**A table of crystals of space group P-4m2 that contain phosphorus with their density, effective electron mass and lattice parameter a**

The table lists 14 crystals of space group P-4m2 that contain phosphorus with their density, effective electron mass and lattice parameter a. All values were calculated with PBEsol in GPAW.

```json
[
  {"crystal": "AlBP2", "density (g/cm³)": 2.631, "electron mass (mₑ)": 0.44, "a (Å)": 3.47},
  {"crystal": "Al2PN", "density (g/cm³)": 2.770, "electron mass (mₑ)": 0.33, "a (Å)": 3.48},
  {"crystal": "Al2AsP", "density (g/cm³)": 3.058, "electron mass (mₑ)": 0.29, "a (Å)": 3.95},
  {"crystal": "RbMgInP2", "density (g/cm³)": 3.164, "electron mass (mₑ)": 0.19, "a (Å)": 4.36},
  {"crystal": "RbSrInP2", "density (g/cm³)": 3.245, "electron mass (mₑ)": 0.21, "a (Å)": 4.80},
  {"crystal": "Al2SbP", "density (g/cm³)": 3.504, "electron mass (mₑ)": 0.23, "a (Å)": 4.10},
  {"crystal": "AlInP2", "density (g/cm³)": 3.721, "electron mass (mₑ)": 0.33, "a (Å)": 4.01},
  {"crystal": "ZrPCl", "density (g/cm³)": 4.208, "electron mass (mₑ)": 0.20, "a (Å)": 4.43},
  {"crystal": "B2AsP", "density (g/cm³)": 4.220, "electron mass (mₑ)": 0.34, "a (Å)": 3.28},
  {"crystal": "Li2Zn2AsP", "density (g/cm³)": 4.291, "electron mass (mₑ)": 0.29, "a (Å)": 4.09},
  {"crystal": "AlIn5P6", "density (g/cm³)": 4.463, "electron mass (mₑ)": 0.08, "a (Å)": 4.10},
  {"crystal": "Ga2PN", "density (g/cm³)": 4.839, "electron mass (mₑ)": 0.08, "a (Å)": 3.56},
  {"crystal": "LiIn3P2Te2", "density (g/cm³)": 4.881, "electron mass (mₑ)": 0.09, "a (Å)": 4.27},
  {"crystal": "B2SbP", "density (g/cm³)": 5.025, "electron mass (mₑ)": 0.31, "a (Å)": 3.43}
]
```

- The lattice parameter a ranges from 3.28 Å for B2AsP to 4.80 Å for RbSrInP2.
- Compare the effective electron mass with the lattice parameter a. In most cases the crystal whose effective electron mass is larger has the smaller lattice parameter a.
- RbSrInP2 is an exception. Its effective electron mass is larger than that of AlIn5P6 (0.21 mₑ against 0.08 mₑ). Yet its lattice parameter a is larger: 4.80 Å against 4.10 Å.
- The mean lattice parameter a is 3.39 Å for the 3 crystals that contain boron, and 4.10 Å for the rest.

Whether each crystal can be made is not shown by these calculations. Some exist only on paper.